Below are the density of states near the Fermi level and lattice parameter a of 8 crystals of space group P-62m. These were computed, not measured. We used rSCAN as run in VASP.

| crystal | DOS within 0.2 eV of the Fermi level (states/eV per atom) | a (Å) |
|---|---|---|
| GaAg2 | 0.3 | 7.775 |
| Zr6NiTe2 | 0.5 | 7.703 |
| LuPtSn | 0.3 | 7.400 |
| GaPt2 | 0.4 | 7.334 |
| GaPd2 | 0.4 | 7.078 |
| CaAgGe | 0.5 | 7.077 |
| PtWGe | 0.6 | 6.301 |
| PdWGe | 0.6 | 6.272 |

The lattice parameter a was largest for GaAg2 (7.775 Å) and smallest for PdWGe (6.272 Å). We saw a tendency in the table. Where the density of states near the Fermi level was higher, the lattice parameter a was mostly smaller.

Zr6NiTe2 went against this. Its density of states near the Fermi level was higher than that of GaPt2 (0.5 states/eV per atom against 0.4 states/eV per atom). Yet its lattice parameter a was larger: 7.703 Å against 7.334 Å. The mean lattice parameter a was 6.550 Å for the 3 crystals that contain germanium. It was 7.458 Å for all other crystals.